For 7 point defects in crystals that contain molybdenum we calculated the maximum atomic spin moment and gap between filled and empty levels with PBEsol, using SIESTA, and the results are collected in the table below. Before the calculations, the structures were relaxed with a different method, r2SCAN.

| crystal | crystal structure | defect | max. spin moment of an atom (μB) | gap between filled and empty levels (eV) |
|---|---|---|---|---|
| MoPO5 | P4/n | O vacancy (1-fold site), cell of 27 atoms | 2.09 | 0.3 |
| MoS2 | – | Mo-on-S antisite, sheet, cell of 36 atoms | 1.92 | 0.2 |
| MoPbO4 | I4_1/a | O vacancy, cell of 23 atoms | 1.44 | 0.1 |
| Rb4MoS4 | P-43m | F interstitial, cell of 37 atoms | 1.14 | 0.0 |
| Ba3SrMo4O16 | P1 | F-doped, cell of 48 atoms | 0.68 | 0.4 |
| CaMo2PbO8 | I-4 | 3.12% Cl | 0.68 | 0.5 |
| Na2MoO4 | spinel | Na vacancy, cell of 27 atoms | 0.11 | 0.0 |

No consistent trend links the maximum atomic spin moment to the gap between filled and empty levels in these data.